### Table of formation energy and density of states near the Fermi level for crystals that contain bismuth

Listed below are 14 crystals that contain bismuth with their formation energy and density of states near the Fermi level, as obtained from r2SCAN calculations in VASP 6.6.1.

```
crystal        structure  formation energy (eV/atom)  DOS within 0.2 eV of the Fermi level (states/eV per atom)
AlGaBi2              R3m                      -0.011                                                      0.025
NaZnBi            P4/nmm                      -0.282                                                      0.108
ScBiS2              C2/c                      -1.425                                                      0.120
InBiS2            P2_1/m                      -0.543                                                      0.142
MgAgBi      half-Heusler                      -0.141                                                      0.179
AuBiTeSe             R3m                      -0.104                                                      0.259
BaBi2               Cmcm                      -0.763                                                      0.302
Th2BiPTe2          P-4m2                      -1.153                                                      0.380
BiP              WC type                       0.320                                                      0.451
Mg2Bi             P6/mmm                       0.110                                                      0.468
La2BiTe         I4_1/amd                      -1.606                                                      0.490
Al2Ni6BiSb          Pmm2                      -0.085                                                      0.513
Ni2AuBi            F-43m                       0.399                                                      0.810
ThBi           CsCl type                      -0.645                                                      1.004
```

In this set, the formation energy shows no clear dependence on the density of states near the Fermi level. The density of states near the Fermi level is highest for ThBi (1.004 states/eV per atom) and lowest for AlGaBi2 (0.025 states/eV per atom).